### Table: band gaps, crystals of space group R-3m that contain nitrogen

Table of band gaps, calculated with optB88-vdW in VASP 6.6.1, covering 8 crystals of space group R-3m that contain nitrogen. Structures were relaxed beforehand with PBEsol. The mean atomic mass is not a calculated result but follows from the formula.

| crystal | mean atomic mass (u) | band gap (eV) |
|---|---|---|
| Hf2W3N5 | 97.85 | 0.000 |
| Hf2Ta3N5 | 96.99 | 0.000 |
| Hf2Mo3N5 | 71.49 | 0.000 |
| Hf2V3N5 | 57.98 | 0.000 |
| InAlN2 | 42.45 | 1.983 |
| Sc3InN4 | 38.21 | 0.695 |
| Sc3GaN4 | 32.58 | 0.549 |
| Sc3AlN4 | 27.23 | 0.274 |

On the whole, crystals with a higher mean atomic mass have a smaller band gap, though not without exception. The trend fails for InAlN2 and Sc3AlN4. Although the mean atomic mass of InAlN2 is higher (42.45 u, against 27.23 u), its band gap is larger, at 1.983 eV against 0.274 eV.